# Point defects in crystals that contain oxygen compared by gap between filled and empty levels and distance to the site's neighbours

The values below are calculated with r2SCAN+D3(BJ) in the unnamed plane-wave code and cover the gap between filled and empty levels and distance to the site's neighbours of 16 point defects in crystals that contain oxygen.

\begin{tabular}{lrrrr}
\hline
crystal & crystal structure & defect & gap between filled and empty levels (eV) & mean distance to neighbours (Å) \\
\hline
HgO & Pnma & Ga-doped, cell of 32 atoms & 0.00 & 1.8445 \\
BaZn2O3 & Immm & 5.56\% In & 0.00 & 2.1316 \\
LiNbO3 & R3c & 7.14\% Cu & 1.66 & 2.3680 \\
AgSbO3 & Fd-3m & P-doped, cell of 40 atoms & 0.74 & 1.7264 \\
InCuO2 & R-3m & 3.12\% S & 0.71 & 1.9919 \\
SiGeSn2O8 & Imm2 & Al-doped, cell of 48 atoms & 0.00 & 1.9133 \\
ZrO2 & Pca2\_1 & Ag-doped, cell of 24 atoms & 0.57 & 2.2354 \\
NbGaO4 & C2/m & Se-doped, cell of 36 atoms & 2.29 & 2.3585 \\
Al2Ga2SnO8 & C2/m & 2.5\% Cl & 0.00 & 2.4057 \\
NbI2O & C2 & 25\% Ta & 1.01 & 1.9371 \\
Bi2O3 & P31c & 12.5\% Cd & 0.00 & 2.2894 \\
MgWO4 & P2/c & 25\% Cu & 0.49 & 2.0737 \\
HfTiO4 & I-4m2 & Nb-doped, cell of 30 atoms & 0.00 & 1.9963 \\
YGaO3 & P6\_3cm & Ge-doped, cell of 30 atoms & 0.00 & 1.9305 \\
SnO2 & Pbcn & 6.25\% F & 0.00 & 2.2111 \\
MgSnO2 & Pm & In-doped, cell of 24 atoms & 0.33 & 2.3251 \\
\hline
\end{tabular}

Knowing the distance to the site's neighbours of a crystal here says little about its gap between filled and empty levels. Close agreement in distance to the site's neighbours, 1.9371 Å for NbI2O with 25% Ta and 1.9305 Å for Ge-doped YGaO3, comes with a clear difference in gap between filled and empty levels, 1.01 eV and 0.00 eV. Al2Ga2SnO8 with 2.5% Cl has the largest distance to the site's neighbours in the table (2.4057 Å), and P-doped AgSbO3 has the smallest distance to the site's neighbours (1.7264 Å).